Calculated formation energies of crystals of three elements

The table below lists the formation energies of 9 crystals of three elements, as calculated with PBEsol in Quantum ESPRESSO. Unlike the other columns, the mean atomic mass is obtained from the formula alone and was not calculated.

```
crystal,formation energy (eV/atom),mean atomic mass (u)
Ag2GeS3 (Cmc2_1),-0.237,64
Al5GaAs6 (P3m1),-0.416,55
ZrHf2B6 (R-3m),-1.085,57
Hf2ZnSi (P4/mmm),-0.349,113
ZrSi3Ge4 (Pmm2),0.214,58
Y2PCl3 (P4/mmm),-1.814,53
Cd3HgTe4 (R3m),-0.304,131
Na9Sb2P (Immm),-0.368,40
ScBN2 (Amm2),-1.202,21
```

The highest formation energy in the table is found for ZrSi3Ge4, at 0.214 eV/atom, and the lowest formation energy for Y2PCl3, at -1.814 eV/atom. As a rule, though not without exceptions, the formation energy is higher for those crystals whose mean atomic mass is higher. An exception to this is found in ZrHf2B6 and Na9Sb2P. The mean atomic mass of ZrHf2B6 is higher (57 u against 40 u), yet its formation energy is lower, at -1.085 eV/atom compared with -0.368 eV/atom. The crystals ZrHf2B6 and ZrSi3Ge4 have nearly the same mean atomic mass (57 u and 58 u), yet their values of formation energy differ clearly: -1.085 eV/atom against 0.214 eV/atom.